For 8 crystals of three elements, we worked out the bulk modulus and band gap. The method was optB88-vdW, and the program was CP2K 2026.2. The table shows the values.

| crystal | structure | bulk modulus (GPa) | band gap (eV) |
|---|---|---|---|
| Si2Ge3Sn | Imm2 | 60 | 0.2 |
| Sc2Te2Se | R-3m | 32 | 0.3 |
| PtSnS4 | P-3m1 | 44 | 0.5 |
| La2CdS4 | spinel | 55 | 1.0 |
| Ti3AuC | Pm-3m | 175 | 0.0 |
| Ge3I4Br2 | P-3m1 | 18 | 1.0 |
| YPd2Sn | Heusler | 106 | 0.0 |
| HfTiS4 | P-3m1 | 42 | 0.3 |

The bulk modulus is highest for Ti3AuC, at 175 GPa. It is lowest for Ge3I4Br2, at 18 GPa. The bulk modulus and the band gap tend to move in opposite directions. A crystal with a higher bulk modulus usually has a smaller band gap. The trend does not hold for La2CdS4 and Sc2Te2Se. La2CdS4 has a bulk modulus of 55 GPa and Sc2Te2Se one of 32 GPa. Still, the band gap of La2CdS4 is larger: 1.0 eV against 0.3 eV.